The table lists static permittivity, refractive index at 193 nm and electronic permittivity for 13 crystals that contain nitrogen, calculated with PBEsol in VASP 6.6.1.

\begin{tabular}{lrrrr}
\hline
crystal & structure & static relative permittivity & refractive index at 193 nm & electronic relative permittivity \\
\hline
ScN & zinc blende & 13.2 & 1.8 & 6.8 \\
Sc3GaN4 & P-43m & 12.8 & 2.1 & 6.7 \\
Sc3Ga5N8 & I-4m2 & 11.9 & 2.0 & 6.5 \\
GaN & zinc blende & 10.5 & 2.8 & 5.9 \\
Al6AsN5 & P31m & 11.5 & 2.8 & 5.9 \\
CuTeCN & P6\_3mc & 6.0 & 1.7 & 5.4 \\
YScC3N6 & Cm & 13.5 & 2.0 & 5.2 \\
ZnSiN2 & Pna2\_1 & 9.6 & 2.9 & 5.2 \\
CuCSN & P6\_3mc & 5.7 & 1.9 & 5.0 \\
ZnCN2 & R-3m & 16.4 & 1.9 & 5.0 \\
ZnCdC2N4 & R-3m & 15.8 & 2.1 & 4.8 \\
AlN & wurtzite & 8.6 & 3.2 & 4.6 \\
SiC2N4 & Pn-3m & 4.6 & 1.2 & 2.6 \\
\hline
\end{tabular}

Static permittivity and refractive index at 193 nm show no consistent connection in these data. Of all entries, AlN shows the highest refractive index at 193 nm (3.2) and SiC2N4 the lowest (1.2).